This table holds volume per atom, minimum optical phonon frequency and maximum zone-centre phonon frequency without LO shift for 10 crystals of space group R-3m, all calculated in CP2K at the PBE+D4 level.

| crystal | volume per atom (Å³) | min. optical phonon at Γ (cm⁻¹) | max. phonon at Γ, no LO shift (cm⁻¹) |
|---|---|---|---|
| Sb2Te2Se | 30.2 | 51.40 | 180.7 |
| Sb2TeSe2 | 28.1 | 60.32 | 192.9 |
| CdCl2 | 25.4 | 125.82 | 221.1 |
| As2Te2Se | 25.8 | 58.03 | 221.3 |
| As | 20.9 | 165.09 | 237.9 |
| KBiS2 | 26.9 | 77.76 | 253.0 |
| KBiO2 | 17.7 | 41.21 | 394.8 |
| Li4SeS | 16.4 | 112.82 | 423.8 |
| InAgO2 | 15.1 | 74.27 | 590.1 |
| InCuO2 | 14.1 | 120.23 | 644.9 |

At the top of the volume per atom range is Sb2Te2Se with 30.2 Å³. At the bottom is InCuO2 with 14.1 Å³. The table shows volume per atom falling as maximum zone-centre phonon frequency without LO shift rises. Crystals with a higher maximum zone-centre phonon frequency without LO shift mostly have a smaller volume per atom. KBiS2 and CdCl2 go against this tendency. KBiS2 has the higher maximum zone-centre phonon frequency without LO shift (253.0 cm⁻¹ against 221.1 cm⁻¹), yet its volume per atom is larger: 26.9 Å³ against 25.4 Å³. Averaged over the 3 crystals that contain oxygen, volume per atom is 15.6 Å³. Over the remaining crystals it is 24.8 Å³.